In this example we computed the volume per atom and minimum direct gap of 14 crystals of space group P4_2/mnm. Every calculation used LDA and was run in GPAW 26.7.0.

```json
[
  {"crystal": "BeO", "volume per atom (Å³)": 7.04, "minimum direct gap (eV)": 7.301},
  {"crystal": "SiO2", "volume per atom (Å³)": 7.77, "minimum direct gap (eV)": 5.569},
  {"crystal": "GeO2", "volume per atom (Å³)": 9.24, "minimum direct gap (eV)": 1.723},
  {"crystal": "TiO2", "volume per atom (Å³)": 10.11, "minimum direct gap (eV)": 1.851},
  {"crystal": "AlN", "volume per atom (Å³)": 10.70, "minimum direct gap (eV)": 3.997},
  {"crystal": "MgO", "volume per atom (Å³)": 12.01, "minimum direct gap (eV)": 3.563},
  {"crystal": "GaN", "volume per atom (Å³)": 12.06, "minimum direct gap (eV)": 1.967},
  {"crystal": "HfO2", "volume per atom (Å³)": 12.18, "minimum direct gap (eV)": 3.843},
  {"crystal": "Ga3Ru", "volume per atom (Å³)": 16.89, "minimum direct gap (eV)": 0.709},
  {"crystal": "AlP", "volume per atom (Å³)": 21.04, "minimum direct gap (eV)": 1.694},
  {"crystal": "ZnSe", "volume per atom (Å³)": 22.62, "minimum direct gap (eV)": 1.421},
  {"crystal": "AlAs", "volume per atom (Å³)": 23.47, "minimum direct gap (eV)": 1.507},
  {"crystal": "BaO", "volume per atom (Å³)": 25.74, "minimum direct gap (eV)": 1.686},
  {"crystal": "AlSb", "volume per atom (Å³)": 29.87, "minimum direct gap (eV)": 0.955}
]
```

The volume per atom and the minimum direct gap tended to move in opposite directions. Crystals whose volume per atom was larger mostly had a minimum direct gap that was smaller. The trend did not hold for every pair. HfO2 had the larger volume per atom (12.18 Å³ against 9.24 Å³), yet its minimum direct gap (3.843 eV) was larger than that of GeO2 (1.723 eV). Likewise, BaO had a larger volume per atom than Ga3Ru (25.74 Å³ versus 16.89 Å³). Its minimum direct gap, however, was larger: we obtained 1.686 eV for BaO and 0.709 eV for Ga3Ru. Averaged over the 4 crystals that contain aluminium, the volume per atom was 21.27 Å³. Averaged over the others, it was 13.57 Å³. Looking down the volume per atom column, we found the largest value for AlSb (29.87 Å³) and the smallest for BeO (7.04 Å³). LDA usually gives volumes slightly smaller than measured ones, so the densities came out slightly too high.